Memo on shear modulus, Poisson's ratio and bulk modulus of elemental crystals

The shear modulus, Poisson's ratio and bulk modulus of 11 elemental crystals are tabulated below. I obtained them from calculations with PET-MAD-S 1.6, carried out in UPET 0.3.1.

| crystal | shear modulus (GPa) | Poisson's ratio | bulk modulus (GPa) |
|---|---|---|---|
| Pb (hcp) | 5.54 | 0.44 | 41.59 |
| Li (hcp) | 5.69 | 0.31 | 13.37 |
| Te (P3_121) | 8.07 | 0.30 | 17.74 |
| Sb (bcc) | 15.11 | 0.38 | 57.41 |
| Se (Pm-3m) | 17.24 | 0.39 | 73.52 |
| Mg (hcp) | 20.60 | 0.27 | 37.67 |
| Bi (Pm-3m) | 23.24 | 0.28 | 46.68 |
| Sb (Pm-3m) | 25.93 | 0.29 | 52.81 |
| Ti (hcp) | 28.64 | 0.37 | 97.74 |
| Al (I4/mmm) | 31.25 | 0.33 | 84.01 |
| Pd (hcp) | 38.45 | 0.39 | 169.08 |

I see a tendency for the shear modulus to follow the bulk modulus: where the bulk modulus is higher, the shear modulus is mostly higher too. An example against the trend: Pb has a higher bulk modulus than Te, 41.59 GPa compared with 17.74 GPa, and still a lower shear modulus, 5.54 GPa compared with 8.07 GPa. I find the highest shear modulus for Pd, 38.45 GPa, and the lowest shear modulus for Pb, 5.54 GPa.